# Computed band gap and lattice parameter a for crystals of space group P312 that contain oxygen

This table covers 12 crystals of space group P312 that contain oxygen. Its columns give the band gap and lattice parameter a, computed with PBEsol using Quantum ESPRESSO 7.5.

\begin{tabular}{lrr}
\hline
crystal & band gap (eV) & a (Å) \\
\hline
SrHf2Si6PbO18 & 4.17 & 6.6134 \\
GaBiTeO6 & 2.08 & 5.1875 \\
SrMoSnO6 & 2.01 & 5.3307 \\
ScGaCu2O4 & 1.63 & 5.3422 \\
AlGaCu2O4 & 1.44 & 5.0376 \\
MnAsPO6 & 1.16 & 4.6948 \\
Ti3O & 0.00 & 5.0974 \\
CrSbAsO6 & 0.00 & 5.0815 \\
CrInAsO6 & 0.00 & 5.0133 \\
Hf6CO & 0.00 & 5.5428 \\
Zr6CO & 0.00 & 5.6236 \\
InAg5AsO6 & 0.00 & 5.5667 \\
\hline
\end{tabular}

Sorting by band gap does not sort the lattice parameter a. The two look unrelated in this set of crystals.

Measured band gaps are usually larger than those calculated with PBEsol. We should keep in mind that not all of these crystals may be makeable. Calculations of this kind cannot show that. Some exist only on paper.